## Single layers that contain sulfur: energy above the bulk and density of states near the Fermi level

This table covers 9 single layers that contain sulfur. The columns give energy above the bulk and density of states near the Fermi level, calculated with rev-vdW-DF2 in VASP.

```
crystal    energy above the bulk (J/m²)  DOS within 0.2 eV of the Fermi level (states/eV per atom)
NbW3S8                            0.440                                                      0.354
TaSnSeS3                          0.315                                                      0.391
TiSnSe2S2                         0.296                                                      0.211
HfSnSe2S2                         0.304                                                      0.201
CrSbS3                            0.330                                                      0.462
CrWSn2S8                          0.794                                                      0.420
PdPtTeS                           0.738                                                      0.643
YVS6                              0.394                                                      0.300
ZrSnSe2S2                         0.299                                                      0.168
```

Where the energy above the bulk is higher, the density of states near the Fermi level is mostly higher too. Compare NbW3S8 and CrSbS3. For NbW3S8, the energy above the bulk is 0.440 J/m², for CrSbS3 it is 0.330 J/m². So the energy above the bulk of NbW3S8 is higher. But the density of states near the Fermi level of NbW3S8, 0.354 states/eV per atom, is lower than that of CrSbS3, 0.462 states/eV per atom. The mean density of states near the Fermi level is 0.243 states/eV per atom for the 4 crystals that contain selenium. It is 0.436 states/eV per atom for the rest. The density of states near the Fermi level is highest for PdPtTeS (0.643 states/eV per atom) and lowest for ZrSnSe2S2 (0.168 states/eV per atom).